**Calculated band gap, surface energy and ionisation energy of films that contain strontium**

The table below gives the band gap, surface energy and ionisation energy of 19 films that contain strontium. All values were calculated with HSE06 in the unnamed code.

\begin{tabular}{lrrrrr}
\hline
crystal & crystal structure & film & band gap (eV) & surface energy (J/m²) & ionisation energy (eV) \\
\hline
SrGeF6(110) & Fm-3m & 11.9 Å & 7.058 & 0.5 & 9.743 \\
SrTa2O6(11-20) & P-31m & 7.9 Å & 5.911 & 1.0 & 8.542 \\
Sr2ScBiO6(11-20) & R-3 & 11.6 Å & 2.886 & 1.1 & 6.893 \\
SrW2O6(010) & C2/m & 17.6 Å & 2.597 & 0.9 & 6.743 \\
SrCoGe2O6(001) & C2/c & 7.9 Å & 3.991 & 0.8 & 6.612 \\
SrN6(010) & Fddd & 11.5 Å & 4.792 & 0.3 & 6.372 \\
SrCu2SiS4(100) & I-42m & 12.3 Å & 2.608 & 0.4 & 5.596 \\
SrS3(010) & Aea2 & 12.1 Å & 2.248 & 0.3 & 5.477 \\
SrNiO3(10-10) & P6\_3mc & 9.3 Å & 3.184 & 0.6 & 5.433 \\
SrAgBiSe3(010) & P2\_1/m & 6.3 Å & 1.553 & 0.5 & 5.176 \\
SrO2(100) & Cmcm & 7.7 Å & 3.880 & 0.4 & 5.081 \\
Sr5TeSe4(100) & I4/m & 5.0 Å & 3.204 & 0.5 & 5.016 \\
Sr2ZnCu2S2O2(100) & I4/mmm & 7.9 Å & 1.887 & 0.8 & 4.740 \\
SrMg2As2(11-20) & P-3m1 & 17.6 Å & 1.951 & 0.8 & 4.622 \\
Ba2SrS3(100) & Immm & 11.0 Å & 2.697 & 0.8 & 4.333 \\
Sr2MgSb2(100) & Cmc2\_1 & 4.7 Å & 1.001 & 0.7 & 3.975 \\
SrB2C2(101) & I4/mcm & 8.9 Å & 1.091 & 1.3 & 3.956 \\
Sr2ZnAsP(110) & Cmc2\_1 & 16.3 Å & 1.282 & 0.9 & 3.002 \\
Sr2NF(001) & Fd-3m & 5.3 Å & 1.359 & 0.5 & 2.745 \\
\hline
\end{tabular}

Of the crystals in the table, SrGeF6(110) has the highest ionisation energy (9.743 eV) and Sr2NF(001) the lowest (2.745 eV). There is a tendency for the ionisation energy to be higher when the band gap is larger. Compare SrO2(100) with SrW2O6(010). The band gap of SrO2(100) is larger (3.880 eV against 2.597 eV), while its ionisation energy is lower (5.081 eV against 6.743 eV), contrary to the tendency.